The table gives calculated values of the elastic constant C13 and elastic constant C33 for 18 crystals that contain antimony. The calculations were done in MACE 0.3.16 with MACE-MPA-0.

| crystal | C13 (GPa) | C33 (GPa) |
|---|---|---|
| NbGe2Sb (R3m) | 45.57 | 44.3 |
| EuPdSb (P6_3/mmc) | 46.03 | 47.4 |
| Hg2SbBr (P3m1) | 27.96 | 54.5 |
| AlB2Sb2P (P3m1) | 23.02 | 64.3 |
| In2SbP (R3m) | 30.99 | 74.4 |
| PbBiSbO6 (P312) | 45.91 | 75.7 |
| Al5InSbN5 (P3m1) | 71.46 | 105.4 |
| Al2Ga2Sb3P (R3m) | 30.33 | 106.3 |
| GaInSbN (P3m1) | 40.68 | 113.6 |
| Mn2BiSbO6 (R3) | 37.92 | 124.1 |
| Al3Ga2SbAs4 (R3m) | 39.18 | 126.8 |
| Mn3Pt3SbP2 (P-6) | 73.49 | 130.6 |
| PdPt3Sb8 (R-3) | 64.70 | 133.9 |
| Al2GaB3Sb6 (P3m1) | 52.07 | 145.4 |
| Cu3Pd3Sb2 (I-4m2) | 97.15 | 146.6 |
| AlIn3SbN3 (R3m) | 76.25 | 178.0 |
| LiAgSb2O6 (R32) | 97.66 | 224.8 |
| Pt4SbP7 (R3) | 114.45 | 253.2 |

On the whole, the elastic constant C33 tends to be higher where the elastic constant C13 is higher. EuPdSb and Al2Ga2Sb3P go against this tendency. EuPdSb has the higher elastic constant C13 of the two (46.03 GPa against 30.33 GPa), but its elastic constant C33 (47.4 GPa) is lower than that of Al2Ga2Sb3P (106.3 GPa).

For the crystals that contain platinum, 3 in total, the mean elastic constant C13 is 84.21 GPa. For the rest it is 50.81 GPa. The elastic constant C13 ranges from 23.02 GPa for AlB2Sb2P up to 114.45 GPa for Pt4SbP7.